Data: mean nearest-neighbour distance, lattice parameter c, band gap and density of 14 crystals of space group I4_1/amd that contain nitrogen, each value calculated in VASP 6.6.1 with r2SCAN.

| crystal | mean nearest-neighbour distance (Å) | c (Å) | band gap (eV) | density (g/cm³) |
|---|---|---|---|---|
| HfCdN2 | 2.21 | 9.936 | 1.0 | 10.4 |
| HfZnN2 | 2.18 | 9.576 | 1.5 | 10.0 |
| CaHfN2 | 2.21 | 9.499 | 0.5 | 8.0 |
| YScN2 | 2.29 | 9.375 | 0.5 | 5.1 |
| YInN2 | 2.31 | 9.329 | 1.6 | 7.0 |
| LuInN2 | 2.32 | 9.290 | 1.5 | 10.0 |
| ScInN2 | 2.25 | 9.136 | 1.9 | 6.4 |
| MgHfN2 | 2.19 | 9.119 | 1.2 | 8.7 |
| Ta2CN | 2.17 | 8.939 | 0.0 | 14.7 |
| Ti2N | 2.05 | 8.864 | 0.0 | 4.8 |
| TiNbN2 | 2.13 | 8.659 | 0.0 | 6.9 |
| YAlN2 | 2.04 | 8.560 | 1.6 | 5.0 |
| YGaN2 | 2.05 | 8.539 | 2.1 | 6.2 |
| Mo2N | 2.09 | 7.937 | 0.0 | 9.5 |

Crystals with a larger lattice parameter c mostly have a larger mean nearest-neighbour distance as well. HfCdN2 and LuInN2 run against this tendency. HfCdN2 has the larger lattice parameter c, 9.936 Å against 9.290 Å, but its mean nearest-neighbour distance, 2.21 Å, is smaller than the 2.32 Å of LuInN2. In the table, LuInN2 has the largest mean nearest-neighbour distance, at 2.32 Å, and YAlN2 has the smallest mean nearest-neighbour distance, at 2.04 Å.